Listed below are the ionisation energy, electron affinity and band gap of 11 films with (010) faces that contain oxygen, as calculated with PBE using SIESTA. All calculations were performed on structures previously relaxed with PBEsol.

```
crystal           crystal structure    film  ionisation energy (eV)  electron affinity (eV)  band gap (eV)
SiGeO4(010)                    Cmmm  12.3 Å                     7.8                    5.50            2.3
GeSnO4(010)                  P2_1/c   9.8 Å                     7.5                    6.40            1.1
HfGeO4(010)                  P2_1/m   5.8 Å                     7.5                    2.96            4.5
YTaO4(010)                     P2/c  16.3 Å                     7.4                    3.32            4.1
YNbO4(010)                     C2/c   5.5 Å                     6.8                    2.82            4.0
NbVO5(010)                       Cm   9.2 Å                     6.4                    4.82            1.6
TaNbO5(010)                  P2_1/m   7.7 Å                     6.3                    3.99            2.3
Au2O3(010)                     Fdd2  12.8 Å                     6.3                    6.11            0.2
Zn3CdO4(010)                     Cm   5.0 Å                     5.8                    4.33            1.5
Ba2LaNbO6(010)                 C2/m   6.1 Å                     4.3                    1.58            2.8
BaSrZn2S2O2(010)               Amm2   9.6 Å                     4.2                    1.97            2.3
```

The band gap ranges from 0.2 eV for Au2O3(010) to 4.5 eV for HfGeO4(010). Where the band gap is larger, the electron affinity is mostly smaller. An exception to this trend is HfGeO4(010): its band gap is larger than that of Ba2LaNbO6(010) (4.5 eV vs 2.8 eV), yet its electron affinity is larger (2.96 eV vs 1.58 eV).